# Crystals that contain phosphorus: mean nearest-neighbour distance, formation energy and density

PET-OMAD-S calculations performed in UPET provide the mean nearest-neighbour distance, formation energy and density of the 9 crystals that contain phosphorus collected here. The mean atomic mass is not a result of the calculations but follows directly from the chemical formula.

```
crystal	structure	mean nearest-neighbour distance (Å)	formation energy (eV/atom)	mean atomic mass (u)	density (g/cm³)
SiSnP2	I-42d	2.3838	0.026	52	4.1
Al2In2SbAs2P	Pmm2	2.5045	-0.245	73	4.7
Al5As2P2N	R3m	2.2467	-0.466	36	3.1
TaNb3As2P2	Pmm2	2.5503	-0.882	84	8.5
Y2AuP3	P-6m2	2.6970	-0.831	78	6.3
Ga4In3P7	R3m	2.4022	-0.285	60	4.5
B3P2C6N	P1	1.6363	0.137	15	3.4
Al4SbP3	Amm2	2.4048	-0.402	40	3.0
Al2Ga3As2P3	Cm	2.3765	-0.414	51	4.0
```

The largest mean nearest-neighbour distance in the table belongs to Y2AuP3 (2.6970 Å), the smallest mean nearest-neighbour distance to B3P2C6N (1.6363 Å). Mean atomic mass and mean nearest-neighbour distance are positively correlated in this set: crystals whose mean atomic mass is higher mostly have a larger mean nearest-neighbour distance. Compared with Al4SbP3, SiSnP2 combines a higher mean atomic mass (52 u versus 40 u) with a smaller mean nearest-neighbour distance (2.3838 Å versus 2.4048 Å), contrary to the tendency stated above.